The following table contains calculated minimum direct gap, formation energy and density for 13 crystals of space group Pm. The calculations were done with AM05 in SIESTA 5.4.2. The mean atomic mass follows from the formula alone and is not a result of the calculations.

```
crystal     minimum direct gap (eV)  mean atomic mass (u)  formation energy (eV/atom)  density (g/cm³)
K2PNO6                        2.994                 21.92                      -1.561             2.05
Na2PNO6                       2.907                 18.70                      -1.476             2.17
Rb2PNO6                       3.040                 31.19                      -1.571             2.60
K2GeSnCl6                     2.725                 48.22                      -1.522             2.67
Cs2PNO6                       3.052                 40.68                      -1.602             2.95
Cs2GeSnCl6                    3.319                 66.99                      -1.582             3.26
ZnBe3SO3                      1.738                 21.56                      -1.846             3.58
ZnBe3SeO3                     0.684                 27.42                      -1.743             4.16
Tl2GeSnCl6                    2.614                 81.28                      -1.092             4.60
Zr3SiGe2N8                    1.936                 39.93                      -0.955             4.60
SiGe2Sn3N8                    0.914                 45.82                      -0.047             5.36
AlGa3In4N8                    0.517                 50.47                      -0.415             6.22
Hf3SiGe2N8                    1.984                 58.63                      -1.014             6.87
```

Hf3SiGe2N8 has the highest density in the table, at 6.87 g/cm³, while the lowest density, 2.05 g/cm³, belongs to K2PNO6. Looking at the minimum direct gaps and densities together, a larger minimum direct gap is mostly accompanied by a lower density. For Cs2GeSnCl6 and Na2PNO6, the trend is reversed: Cs2GeSnCl6 has the larger minimum direct gap of the two (3.319 eV and 2.907 eV), but the density of Cs2GeSnCl6 (3.26 g/cm³) is higher than that of Na2PNO6 (2.17 g/cm³). I also find the tendency broken for Hf3SiGe2N8 and ZnBe3SeO3. Here Hf3SiGe2N8 has a minimum direct gap of 1.984 eV and ZnBe3SeO3 one of 0.684 eV, so the minimum direct gap of Hf3SiGe2N8 is larger, but the density of Hf3SiGe2N8 is higher, at 6.87 g/cm³ against 4.16 g/cm³. Of the crystals in the table, 3 contain silicon. Their mean density is 5.61 g/cm³, while that of the others is 3.43 g/cm³.